Crystals with the cubic perovskite structure: density and volume per atom

The table covers 14 crystals with the cubic perovskite structure. Its columns give the density and volume per atom, computed with PBE in the unnamed code. Unlike the other values, the mean atomic mass is simply worked out from the formula.

| crystal | mean atomic mass (u) | density (g/cm³) | volume per atom (Å³) |
|---|---|---|---|
| NaMgF3 | 21 | 2.8 | 12.4 |
| LiGeBr3 | 64 | 3.2 | 33.0 |
| KSbF3 | 44 | 3.4 | 21.2 |
| CaTiO3 | 27 | 3.9 | 11.7 |
| RbGeF3 | 43 | 3.9 | 18.1 |
| CaTiSe3 | 65 | 4.3 | 24.9 |
| NbInS3 | 61 | 4.4 | 22.8 |
| CsBH3 | 29 | 4.5 | 10.8 |
| TaCrS3 | 66 | 5.0 | 22.0 |
| SrTiO3 | 37 | 5.0 | 12.2 |
| MnMoAs3 | 75 | 5.4 | 23.2 |
| BaTiO3 | 47 | 6.0 | 13.0 |
| GaTlSe3 | 102 | 6.4 | 26.6 |
| YRuW3 | 148 | 11.4 | 21.6 |

LiGeBr3 has the largest volume per atom in the table, at 33.0 Å³. CsBH3 has the smallest volume per atom, at 10.8 Å³. On the whole, a crystal with a larger volume per atom also has a higher mean atomic mass. This is a tendency, not a law. LiGeBr3 and YRuW3 break the pattern. With 33.0 Å³ against 21.6 Å³, LiGeBr3 has the larger volume per atom. Its mean atomic mass of 64 u is lower than the 148 u of YRuW3. A near match in volume per atom (22.0 Å³ for TaCrS3, 21.6 Å³ for YRuW3) does not mean a near match in mean atomic mass. Here it is 66 u against 148 u.